Crystals that contain lithium: entropy at 298 K and Grüneisen parameter

The values in this table are entropy at 298 K and Grüneisen parameter for 9 crystals that contain lithium, calculated in VASP at the PBEsol level. Keep in mind that the average atomic mass is simply worked out from the formula and involves no calculation of the crystal.

```
crystal               entropy at 298 K (J/(K·mol of atoms))  mean atomic mass (u)  Grüneisen parameter at 300 K
K4Li4Te3S (I4mm)                                         36                 49.92                         1.381
LiAg3 (Cu3Au type)                                       36                 82.64                         1.964
LiIn2Rh (Heusler)                                        35                 84.87                         2.027
LiAg2Si (Heusler)                                        34                 62.69                         2.257
LiMgCdPd (F-43m)                                         33                 62.52                         1.697
Li2InAg (F-43m)                                          33                 59.14                         1.546
Li2Te (antifluorite)                                     30                 47.16                         1.152
Li2InRh (F-43m)                                          29                 57.90                         1.399
LiBeAs (P4/nmm)                                          23                 30.29                         1.281
```

At the top end of the Grüneisen parameter column sits LiAg2Si with 2.257. At the bottom end sits Li2Te with 1.152. If you compare mean atomic masses and Grüneisen parameters, the crystals with the higher mean atomic masses mostly also have the larger Grüneisen parameters. LiAg3 and LiAg2Si are a case where the trend breaks. Although LiAg3 has the higher mean atomic mass, at 82.64 u versus 62.69 u, its Grüneisen parameter is smaller, at 1.964 versus 2.257. The mean Grüneisen parameter is 1.922 for the 3 crystals that contain silver and 1.490 for all the others. A similar mean atomic mass does not mean a similar Grüneisen parameter. LiAg2Si has 62.69 u and LiMgCdPd has 62.52 u, yet the Grüneisen parameters are 2.257 and 1.697.